# Crystals that contain indium, transverse speed of sound, Young's modulus, elastic constant C44 and elastic constant C12

I calculated the transverse speed of sound, Young's modulus, elastic constant C44 and elastic constant C12 of 15 crystals that contain indium with SevenNet-l3i5, using SevenNet, and collected the results in the table below.

| crystal | structure | transverse speed of sound (km/s) | Young's modulus (GPa) | C44 (GPa) | C12 (GPa) |
|---|---|---|---|---|---|
| InCd2N | R-3m | 1.40 | 41 | 13 | 48 |
| ScAlGaInSe6 | R3 | 1.85 | 48 | 14 | 52 |
| GaInAsN | P3m1 | 2.05 | 65 | 18 | 55 |
| AlInSbP | P3m1 | 2.38 | 63 | 21 | 30 |
| GaInP2 | R3m | 2.85 | 88 | 32 | 33 |
| Al4InP5 | R3m | 3.65 | 98 | 32 | 47 |
| In6AsN5 | P31m | 2.38 | 98 | 33 | 82 |
| InNi3Sn2 | P6/mmm | 2.05 | 95 | 34 | 95 |
| ScIn3N4 | P3m1 | 2.80 | 123 | 43 | 104 |
| Ga3InCd2O8 | R-3m | 2.80 | 135 | 44 | 107 |
| InCoO3 | cubic perovskite | 2.86 | 165 | 61 | 222 |
| ScGaIn2O6 | P-6m2 | 3.26 | 163 | 69 | 132 |
| AlIn4N5 | R-3m | 3.31 | 217 | 82 | 136 |
| GaInN2 | P-4m2 | 3.21 | 172 | 95 | 58 |
| AlGaIn2O6 | P-6m2 | 3.56 | 200 | 96 | 137 |

Of all the crystals here, InCoO3 has the highest elastic constant C12 (222 GPa) and AlInSbP the lowest elastic constant C12 (30 GPa). I see a tendency for crystals with a higher Young's modulus to have a higher elastic constant C12 too, with some exceptions.

Against this tendency, the elastic constant C12 of GaInP2 (33 GPa) is lower than that of ScAlGaInSe6 (52 GPa), although GaInP2 has a higher Young's modulus (88 GPa against 48 GPa). Although InCoO3 (165 GPa) and ScGaIn2O6 (163 GPa) are close in Young's modulus, their elastic constant C12 differs clearly, with 222 GPa for InCoO3 against 132 GPa for ScGaIn2O6. The mean elastic constant C12 comes to 150 GPa over the 4 crystals that contain oxygen, and to 67 GPa over all others.